### A comparison of crystals that contain germanium by density, elastic constant C44 and elastic constant C11

In the table I have put together the density, elastic constant C44 and elastic constant C11 of 13 crystals that contain germanium. I calculated every value myself in CP2K 2026.2 at the PBE level.

| crystal | structure | density (g/cm³) | C44 (GPa) | C11 (GPa) |
|---|---|---|---|---|
| HfPtGe | half-Heusler | 12.59 | 81 | 211 |
| Si7Ge | P-43m | 2.69 | 74 | 148 |
| Hf2GeSn | R3m | 9.90 | 70 | 114 |
| ZnGeN2 | R3m | 5.68 | 68 | 252 |
| Ge3C | R3m | 5.29 | 55 | 142 |
| SiGe | R-3m | 3.79 | 50 | 156 |
| SiGe | P6_3mc | 3.79 | 45 | 159 |
| Si2Ge2PbC | P3m1 | 5.49 | 43 | 150 |
| Ge7C | P3m1 | 5.13 | 43 | 128 |
| RhGe | CsCl type | 9.86 | 42 | 145 |
| Ge3Sn | P-4m2 | 5.17 | 41 | 98 |
| GeO2 | P3_221 | 4.08 | 32 | 61 |
| Ge3Sn2Pb3 | P3m1 | 6.47 | 14 | 54 |

As far as I can see, the elastic constant C11 tends to be higher where the elastic constant C44 is higher, with some exceptions. An example that breaks the pattern is Hf2GeSn compared with Si2Ge2PbC. Its elastic constant C44 (70 GPa) is higher than that of Si2Ge2PbC (43 GPa), and still its elastic constant C11 (114 GPa) is lower than the 150 GPa of Si2Ge2PbC. A further exception in my data is Si7Ge compared with SiGe (P6_3mc). Although the elastic constant C44 of Si7Ge is higher (74 GPa, against 45 GPa for SiGe (P6_3mc)), its elastic constant C11 is lower, at 148 GPa compared with 159 GPa. I found the highest elastic constant C11 for ZnGeN2, at 252 GPa, while the lowest belongs to Ge3Sn2Pb3, at 54 GPa. Averaged over the 3 crystals that contain tin, the elastic constant C11 is 89 GPa. For the remaining crystals the average is 155 GPa.